We calculated minimum direct gaps for 12 crystals that contain sulfur with PW91, using GPAW. The table gives the results. All structures had been relaxed with PBE before these calculations. The mean atomic mass column follows directly from each formula and was not calculated.

```
crystal     structure  minimum direct gap (eV)  mean atomic mass (u)
TlReS4       I4_1/amd                      1.1                    86
AgBiS2           R-3m                      1.2                    95
AlGaIn2S6          R3                      0.7                    52
Zn7CdS8          P3m1                      1.5                    52
Zn5BeTeS5        P3m1                      1.0                    52
AgReS4       I4_1/amd                      1.3                    70
CaLu2S4        spinel                      2.6                    74
Pb8Te3Se4S       P3m1                      1.0                   149
KFeS2            C2/c                      0.8                    40
ScCuS2           P3m1                      1.5                    43
Au2S            Pn-3m                      2.0                   142
GePbTeS          Pmmn                      0.5                   110
```

The mean atomic mass and the minimum direct gap show no clear relation in this table.